# The bulk modulus, formation energy, mean nearest-neighbour distance and Young's modulus of crystals that contain nitrogen

Calculations with PET-OMAD-S in UPET yield the bulk modulus, formation energy, mean nearest-neighbour distance and Young's modulus for 9 crystals that contain nitrogen. These values make up the table.

| crystal | structure | bulk modulus (GPa) | formation energy (eV/atom) | mean nearest-neighbour distance (Å) | Young's modulus (GPa) |
|---|---|---|---|---|---|
| ZrTi4Nb3N8 | R3m | 267 | −1.664 | 2.136 | 362.1 |
| Zr2Nb2VN5 | R3m | 259 | −1.472 | 2.172 | 315.6 |
| B2PN | Pmn2_1 | 220 | −0.432 | 1.672 | 429.0 |
| ScAlGa2N4 | Cmmm | 218 | −0.925 | 2.083 | 342.9 |
| ScAl6GaN8 | Pm | 187 | −1.382 | 1.903 | 249.8 |
| GaB3As2N2 | P3m1 | 169 | −0.053 | 1.845 | 175.4 |
| Zr4As3N | Pm-3m | 138 | −1.009 | 2.620 | 160.4 |
| YGaInN3 | Cm | 138 | −0.700 | 2.049 | 125.2 |
| Al4Ga2As3N3 | P3m1 | 97 | −0.404 | 2.084 | 78.9 |

Crystals with a higher Young's modulus tend to have a higher bulk modulus as well. One exception is B2PN. Its Young's modulus of 429.0 GPa exceeds the 362.1 GPa of ZrTi4Nb3N8, but its bulk modulus (220 GPa) is lower than that of ZrTi4Nb3N8 (267 GPa). Averaged over the 3 crystals that contain arsenic, the Young's modulus is 138.2 GPa. For the remaining crystals the mean is 304.1 GPa. Such calculations cannot establish that all of these crystals can be made. Some of them have only been described on paper.